All entries are calculated values: the product of resistivity and mean free path and mean nearest-neighbour distance of 7 crystals of two elements, computed with PBEsol using the unnamed plane-wave code.

```
crystal	structure	resistivity × mean free path (×10⁻¹⁶ Ω m²)	mean nearest-neighbour distance (Å)
LuIn3	Cu3Au type	10.6	3.198
ScCd	CsCl type	11.3	3.019
Nb3In	P4/mmm	14.6	2.848
TiW3	P4/mmm	6.9	2.718
VW2	I4/mmm	8.6	2.661
Ta2B	CdI2 type	8.8	2.237
ReC2	P6_3/mmc	6.8	2.107
```

Among these crystals, Nb3In has the largest product of resistivity and mean free path (14.6 ×10⁻¹⁶ Ω m²) and ReC2 the smallest product of resistivity and mean free path (6.8 ×10⁻¹⁶ Ω m²). Mean nearest-neighbour distance and product of resistivity and mean free path are positively correlated in this set: crystals whose mean nearest-neighbour distance is larger mostly have a larger product of resistivity and mean free path. The trend does not hold for LuIn3 and Nb3In. Although the mean nearest-neighbour distance of LuIn3, 3.198 Å, is larger than that of Nb3In, 2.848 Å, the product of resistivity and mean free path of LuIn3 (10.6 ×10⁻¹⁶ Ω m²) is smaller than that of Nb3In (14.6 ×10⁻¹⁶ Ω m²).